### Calculated band gaps of crystals with the spinel structure

Here we have calculated the band gaps for 6 crystals with the spinel structure, using PW91 as the method and FLEUR as the program, and collected the results in a table. For these calculations we started from crystal structures that had been relaxed with PBE. The values of mean atomic mass are not outcomes of the calculations but follow from the formula of each crystal.

```
crystal  mean atomic mass (u)  band gap (eV)
Ga2CdO4                 45.12           1.58
Sc2MnS4                 39.01           0.60
ZnGa2O4                 38.40           2.31
Mg2SnO4                 33.05           1.93
Sc2ZnO4                 31.33           2.99
Mg2SiO4                 20.10           4.80
```

If we sort the table by band gap, Mg2SiO4 comes out on top with 4.80 eV, and Sc2MnS4 sits at the bottom with 0.60 eV. As a rule of thumb for this table, a larger band gap mostly comes with a lower mean atomic mass, even if not every pair of crystals follows it. Not every pair follows the trend, however. Ga2CdO4 has a larger band gap than Sc2MnS4, with 1.58 eV compared with 0.60 eV, but its mean atomic mass of 45.12 u is higher than the 39.01 u of Sc2MnS4.